I calculated the minimum optical phonon frequency, Poisson's ratio, maximum zone-centre phonon frequency without LO shift and shear modulus of 20 crystals that contain ruthenium with PET-OMat-S, using UPET, and collected the results in the following table.

```
crystal      structure  min. optical phonon at Γ (cm⁻¹)  Poisson's ratio  max. phonon at Γ, no LO shift (cm⁻¹)  shear modulus (GPa)
CeCoRu            Imma                            27.32            0.455                                 255.7                 11.9
Ru3Ge       Cu3Au type                           -87.95            0.450                                 209.6                 23.9
Al3NiCuRu         P3m1                           124.28            0.405                                 333.4                 31.5
CoRuB             Fmmm                            74.92            0.369                                 518.6                 73.9
TiNbRuN3          P3m1                           109.17            0.347                                 582.0                 84.8
Pd2PtRuSi4          Pm                            77.81            0.334                                 399.3                 59.4
HfTiNbRuN4        P2/m                          -155.49            0.331                                 601.6                101.8
NiRuSi2           P4mm                           152.95            0.324                                 386.1                 77.7
Li4NiRu3O8        R-3m                          -130.03            0.319                                 545.8                 44.9
Ga2IrRu         P4/mmm                            81.16            0.315                                 238.4                 87.0
HfPtRuSi2        I-4m2                            66.73            0.314                                 558.0                 83.7
ScNi2RuO6           R3                           162.81            0.309                                 691.0                 74.8
CoPdPtRu          Pmmm                           112.96            0.296                                 216.6                 96.6
Al3PtRu2        P4/mmm                            85.22            0.291                                 352.3                 93.0
CoIr2Ru             Cm                           100.94            0.288                                 239.3                127.1
Ba2TaRuO6       P4/mmm                            92.41            0.266                                 689.1                 87.7
CoRhRu2           Pmm2                           120.02            0.262                                 253.1                131.1
Co4Ru             C2/m                           141.82            0.252                                 238.6                 96.0
RuAsN           Pmn2_1                           148.92            0.232                                 597.0                135.1
Co3Ru             C2/m                           114.73            0.219                                 237.1                 99.2
```

CeCoRu had the highest Poisson's ratio of all the crystals, 0.455, whereas the Poisson's ratio of Co3Ru was the lowest, 0.219. I found that a higher shear modulus usually went together with a lower Poisson's ratio. This did not hold for HfTiNbRuN4 and ScNi2RuO6. The shear modulus of HfTiNbRuN4 was higher, 101.8 GPa against 74.8 GPa, yet its Poisson's ratio was higher, 0.331 against 0.309.

We reported imaginary phonon frequencies as negative numbers in the table. Where one appeared, the structure was not stable in this form.